**Density and mean nearest-neighbour distance for a set of crystals of space group P3m1**

We calculated the density and mean nearest-neighbour distance for 12 crystals of space group P3m1 and collected the results in the table below. The method was r2SCAN+rVV10, and the program was VASP. The mean atomic mass in the table was not a result of the calculations. It followed directly from the chemical formula.

```
crystal     density (g/cm³)  mean atomic mass (u)  mean nearest-neighbour distance (Å)
HfWSe4                8.116                   113                               2.6036
AlAgSb2S5             4.775                    60                               2.5824
W2TeSe3               9.244                   122                               2.5700
AlB5P2N4              2.281                    17                               1.6726
Li4Se3S               3.347                    37                               2.5166
ReWMoO9               6.235                    51                               1.8737
PtMoTe2S2             7.820                   102                               2.5294
HfMo5CN5              9.941                    62                               2.1827
SiPb3C2               9.158                   112                               2.1981
TiSi2C3               3.645                    23                               1.8283
AlIn3P4               4.261                    62                               2.4734
Ga2In2SbP3            4.892                    73                               2.4851
```

The mean nearest-neighbour distance and the mean atomic mass tended to move together. Crystals whose mean nearest-neighbour distance was larger mostly had a mean atomic mass that was higher. Not all crystals followed this. Compared with SiPb3C2, AlAgSb2S5 had a larger mean nearest-neighbour distance, 2.5824 Å against 2.1981 Å, and still a lower mean atomic mass, 60 u against 112 u. Likewise, Li4Se3S had a larger mean nearest-neighbour distance than HfMo5CN5 (2.5166 Å versus 2.1827 Å). Its mean atomic mass, however, was lower: we obtained 37 u for Li4Se3S and 62 u for HfMo5CN5. The mean nearest-neighbour distance was largest for HfWSe4 at 2.6036 Å and smallest for AlB5P2N4 at 1.6726 Å.